Each row gives density of states near the Fermi level and distance to the site's neighbours for one of 10 point defects in crystals that contain platinum. The numbers were calculated with r2SCAN, using VASP 6.6.1.

| crystal | crystal structure | defect | DOS within 0.4 eV of the Fermi level (states/eV per atom) | mean distance to neighbours (Å) |
|---|---|---|---|---|
| PtTe2 | CdI2 type | In-doped, cell of 27 atoms | 0.36 | 2.8976 |
| Hg2Pt | P4/mmm | Ag-doped, cell of 24 atoms | 0.31 | 2.8590 |
| InCuAgPt | Pmmm | 12.5% Zn | 0.33 | 2.8422 |
| PdPtSi2 | Pmn2_1 | 25% Sb | 0.32 | 2.8191 |
| TiPt3 | P6_3/mmc | 8.33% Au | 0.55 | 2.7964 |
| PtSi | Pnma | 25% Zr | 0.43 | 2.7955 |
| HgPt3 | Cu3Au type | Ga-doped, cell of 32 atoms | 0.84 | 2.7790 |
| Pt2Si | I4/mmm | Sn-doped, cell of 24 atoms | 0.36 | 2.7681 |
| Pt | fcc | 6.25% Ni | 1.53 | 2.7443 |
| PtAs | NiAs type | 12.5% Ge | 0.46 | 2.5768 |

In this table, the density of states near the Fermi level tends to drop as the distance to the site's neighbours rises. TiPt3 with 8.33% Au breaks the pattern when set beside Sn-doped Pt2Si. Its distance to the site's neighbours is larger (2.7964 Å against 2.7681 Å). Its density of states near the Fermi level, however, is higher (0.55 states/eV per atom against 0.36 states/eV per atom). The tendency also fails for In-doped PtTe2 and PdPtSi2 with 25% Sb. In-doped PtTe2 has a larger distance to the site's neighbours than PdPtSi2 with 25% Sb (2.8976 Å vs. 2.8191 Å). Its density of states near the Fermi level, however, is higher than that of PdPtSi2 with 25% Sb (0.36 states/eV per atom vs. 0.32 states/eV per atom). Of all entries, In-doped PtTe2 has the largest distance to the site's neighbours, 2.8976 Å. PtAs with 12.5% Ge has the smallest one, 2.5768 Å.